**Formation energy, density and mean nearest-neighbour distance for a set of crystals of space group Cm**

Listed below are the formation energy, density and mean nearest-neighbour distance of 8 crystals of space group Cm, as calculated with optB88-vdW in CP2K. Mean atomic masses are derived from the formulas and do not come from the calculations.

| crystal | formation energy (eV/atom) | density (g/cm³) | mean nearest-neighbour distance (Å) | mean atomic mass (u) |
|---|---|---|---|---|
| Nb3W4 | -0.06 | 14.33 | 2.76 | 145 |
| ZnIn4GeN6 | -0.11 | 6.40 | 2.02 | 57 |
| GeSn2Se3S3 | -0.29 | 4.88 | 2.60 | 71 |
| AlGa4SbAs4 | -0.34 | 4.80 | 2.51 | 73 |
| HfWSe4 | -0.81 | 8.08 | 2.60 | 113 |
| TiSiGeN4 | -0.84 | 4.81 | 1.86 | 29 |
| Zn4SeS3 | -0.90 | 4.28 | 2.38 | 55 |
| Cs4As3Cl3 | -1.25 | 3.54 | 3.07 | 86 |

The highest density in the table belongs to Nb3W4, at 14.33 g/cm³, and the lowest to Cs4As3Cl3, at 3.54 g/cm³. A higher density usually goes with a higher formation energy in this table, with some exceptions. One exception is HfWSe4: its density is higher than that of GeSn2Se3S3 (8.08 g/cm³ against 4.88 g/cm³), yet its formation energy is lower, at -0.81 eV/atom against -0.29 eV/atom.